**Calculated maximum shift of a host atom, outward shift of the neighbours and defect formation energy for zinc vacancies**

For 10 zinc vacancies, the maximum shift of a host atom, outward shift of the neighbours and defect formation energy were computed at the PBE level with GPAW 26.7.0. The values are given in the table.

| crystal | crystal structure | defect | max. shift of a host atom (Å) | mean outward shift of neighbours (Å) | defect formation energy (eV) |
|---|---|---|---|---|---|
| Zn2CdO3 | P3m1 | Zn vacancy (site 2 of 2), cell of 23 atoms | 0.2 | 0.22 | 5.5 |
| ZnCdO2 | P3m1 | Zn vacancy (site 3 of 3), cell of 35 atoms | 0.7 | 0.55 | 5.0 |
| Zn4SO3 | P-43m | Zn vacancy, cell of 31 atoms | 0.4 | 0.12 | 4.3 |
| ZnS | I-4m2 | Zn vacancy, −1.5% biaxial strain in the (001) plane, cell of 31 atoms | 0.1 | −0.06 | 4.0 |
| ZnAl2S4 | spinel | Zn vacancy, cell of 27 atoms | 0.0 | 0.03 | 3.7 |
| ZnCdHgS3 | P3m1 | Zn vacancy, cell of 23 atoms | 0.2 | 0.03 | 3.6 |
| Zn3CdSe2S2 | P3m1 | Zn vacancy (next to 4 Se), cell of 31 atoms | 0.2 | −0.09 | 3.2 |
| Zr4ZnGeC2 | P-6m2 | Zn vacancy, cell of 31 atoms | 0.1 | −0.01 | 1.5 |
| ZnTe | Imm2 | Zn vacancy, −3% biaxial strain in the (110) plane, cell of 31 atoms | 0.2 | −0.22 | 1.2 |
| LiZn3 | P6_3/mmc | Zn vacancy, cell of 23 atoms | 0.1 | −0.02 | 0.9 |

A higher defect formation energy was, as a rule, accompanied by a larger outward shift of the neighbours. The tendency did not hold for the Zn vacancy in ZnS compared with the Zn vacancy in ZnCdHgS3: with a higher defect formation energy (4.0 eV against 3.6 eV), the Zn vacancy in ZnS had a smaller outward shift of the neighbours, −0.06 Å against 0.03 Å. Of the crystals listed, the Zn vacancy in Zn2CdO3 had the highest defect formation energy (5.5 eV) and the Zn vacancy in LiZn3 the lowest (0.9 eV).

The defects considered carried no charge, and their energies were given relative to the pure elements with which atoms were exchanged.